All entries in the table come from PBEsol calculations in Quantum ESPRESSO and give the change in volume per atom and maximum gap near the Fermi level of 9 point defects in crystals that contain zirconium.

| crystal | crystal structure | defect | change in volume (%) | max. gap near the Fermi level (eV) |
|---|---|---|---|---|
| Zr2TiPb3O9 | Pm | 5.56% P | 5.55 | 0.2 |
| Zr2SN2 | C2/m | Cl-doped, +2.4% biaxial strain in the (11-20) plane, cell of 35 atoms | 0.38 | 0.6 |
| ZrSiC2 | R3m | P-doped, cell of 28 atoms | 3.52 | 1.0 |
| Sr2ZrTiO6 | I4/m | Bi-doped, cell of 40 atoms | 1.62 | 1.0 |
| Li2ZrWO6 | R3 | Nb-doped, cell of 40 atoms | 0.67 | 3.1 |
| BaZrO3 | cubic perovskite | K-doped, cell of 35 atoms | -0.13 | 3.3 |
| Zr3HfO8 | I-42m | Nb-doped, cell of 24 atoms | -0.57 | 3.4 |
| ZrO2 | rutile | Hf-doped, cell of 24 atoms | -0.24 | 3.6 |
| ZrHf3O8 | P-42m | Sc-doped, cell of 24 atoms | -0.01 | 4.3 |

The change in volume per atom is largest for Zr2TiPb3O9 with 5.56% P, at 5.55 %, and smallest for Nb-doped Zr3HfO8, at -0.57 %. A larger maximum gap near the Fermi level mostly goes with a smaller change in volume per atom, though not in every case. Exceptions exist. One is Sc-doped ZrHf3O8, whose maximum gap near the Fermi level of 4.3 eV is larger than the 3.4 eV of Nb-doped Zr3HfO8, while its change in volume per atom of -0.01 % is larger than the -0.57 % of Nb-doped Zr3HfO8.